Here we have 12 films with (11-20) faces, and for each one the table lists the band gap, ionisation energy and mean nearest-neighbour distance, all calculated with PBE in GPAW.

| crystal | crystal structure | film | band gap (eV) | ionisation energy (eV) | mean nearest-neighbour distance (Å) |
|---|---|---|---|---|---|
| HfSiC2(11-20) | P3m1 | 6.6 Å | 1.0 | 3.819 | 1.94 |
| CaAl2Si2(11-20) | – | 8 Å, Ca at the surface | 0.4 | 3.924 | 2.58 |
| Si2GeSnC2(11-20) | P3m1 | 7.1 Å | 0.1 | 4.341 | 1.99 |
| AlCuO2(11-20) | P6_3/mmc | 7.2 Å | 1.5 | 4.725 | 1.85 |
| SiSnC2(11-20) | R3m | 5.0 Å | 0.2 | 4.791 | 1.85 |
| In2AsP(11-20) | P3m1 | 10.7 Å | 1.0 | 5.134 | 2.58 |
| GaAlAs2(11-20) | R3m | 8.1 Å | 1.1 | 5.182 | 2.47 |
| AlInAs2(11-20) | R3m | 4.2 Å | 1.8 | 5.379 | 2.48 |
| AlIn2P3(11-20) | P3m1 | 8.2 Å | 1.5 | 5.435 | 2.45 |
| CsGeBr3(11-20) | R3m | 4.0 Å | 2.9 | 5.744 | 2.76 |
| ZnHgS2(11-20) | R3m | 8.1 Å | 1.4 | 5.922 | 2.37 |
| MgZnSeS(11-20) | P3m1 | 6.1 Å | 2.7 | 6.025 | 2.37 |

There's a trend here: go to a higher ionisation energy and the band gap tends to be larger too. Not every pair fits. With 5.922 eV, ZnHgS2(11-20) has a higher ionisation energy than AlInAs2(11-20) (5.379 eV), and still its band gap of 1.4 eV is smaller than that of AlInAs2(11-20), 1.8 eV. Of all the crystals here, CsGeBr3(11-20) gives the largest band gap, 2.9 eV, and Si2GeSnC2(11-20) the smallest band gap, 0.1 eV. Now AlCuO2(11-20) and SiSnC2(11-20) are almost equal in ionisation energy, 4.725 eV and 4.791 eV, yet their band gap differs clearly, 1.5 eV against 0.2 eV. If we take just the 4 crystals that contain silicon, their band gap averages 0.4 eV, against 1.7 eV for the other crystals.